We report calculated maximum atomic spin moment and gap between filled and empty levels for 11 point defects in crystals that contain magnesium. Calculations used r2SCAN+rVV10 in the unnamed code. The calculations used structures relaxed at the r2SCAN level.

<table>
<tr><th>crystal</th><th>crystal structure</th><th>defect</th><th>max. spin moment of an atom (μB)</th><th>gap between filled and empty levels (eV)</th></tr>
<tr><td>MgV2O6</td><td>Amm2</td><td>P-doped, cell of 36 atoms</td><td>0.34</td><td>0.41</td></tr>
<tr><td>MgIn4HgS8</td><td>F-43m</td><td>Au-doped, cell of 56 atoms</td><td>0.19</td><td>0.00</td></tr>
<tr><td>MgZnO2</td><td>P3m1</td><td>Zn vacancy (site 3 of 3), cell of 47 atoms</td><td>0.28</td><td>0.00</td></tr>
<tr><td>Mg2CdSe3</td><td>Cc</td><td>As-doped, cell of 36 atoms</td><td>0.42</td><td>0.52</td></tr>
<tr><td>Mg2Cd3Se5</td><td>I-4m2</td><td>Bi-doped, cell of 50 atoms</td><td>0.29</td><td>0.00</td></tr>
<tr><td>Mg2ZnHgO4</td><td>Amm2</td><td>Zn vacancy, cell of 31 atoms</td><td>0.34</td><td>0.15</td></tr>
<tr><td>MgSe</td><td>wurtzite</td><td>Sb-doped, cell of 48 atoms</td><td>0.35</td><td>0.71</td></tr>
<tr><td>MgCo2O4</td><td>spinel</td><td>Co vacancy, cell of 27 atoms</td><td>0.37</td><td>0.16</td></tr>
<tr><td>MgZn4O5</td><td>I4/mmm</td><td>Cu-doped, cell of 50 atoms</td><td>0.66</td><td>0.69</td></tr>
<tr><td>Mg2InSbN4</td><td>Pmn2_1</td><td>Ag-doped, cell of 64 atoms</td><td>0.26</td><td>0.20</td></tr>
<tr><td>Mg2HfGeO6</td><td>R3</td><td>Mg vacancy (site 2 of 2), cell of 39 atoms</td><td>0.34</td><td>0.05</td></tr>
</table>

A larger maximum atomic spin moment is mostly accompanied by a larger gap between filled and empty levels. Compared with Ag-doped Mg2InSbN4, the Mg vacancy in Mg2HfGeO6 has a larger maximum atomic spin moment (0.34 μB against 0.26 μB), while its gap between filled and empty levels is smaller (0.05 eV against 0.20 eV).